**Calculated effective hole mass and band gap of crystals that contain scandium**

The table holds calculated effective hole mass and band gap for 7 crystals that contain scandium. The method was WC, and the program was GPAW. Structure relaxation was done earlier, with r2SCAN.

| crystal | hole mass (mₑ) | band gap (eV) |
|---|---|---|
| Sc3Al3GaBN8 (Pm) | 1.6 | 2.32 |
| Sc3Al3B2N8 (Pm) | 1.4 | 2.00 |
| MgSc4ZnO8 (F-43m) | 1.1 | 3.51 |
| LuScB2S6 (R-3) | 0.6 | 1.57 |
| Sc3Al2InN6 (P-1) | 0.5 | 1.38 |
| Sc5AlN6 (R32) | 0.4 | 0.60 |
| LiScSe2 (I4_1/amd) | 0.4 | 0.83 |

The effective hole mass and the band gap mostly rise together. A crystal with a larger effective hole mass usually has a larger band gap. Not every pair follows the trend. Take Sc3Al3GaBN8 and MgSc4ZnO8, with an effective hole mass of 1.6 mₑ and 1.1 mₑ. The band gap values are 2.32 eV and 3.51 eV. So the band gap of Sc3Al3GaBN8 is smaller, against the trend. Of all the crystals, MgSc4ZnO8 has the largest band gap. It is 3.51 eV. At the other end stands Sc5AlN6, with 0.60 eV.

The band gaps here come from WC. These are usually smaller than measured band gaps.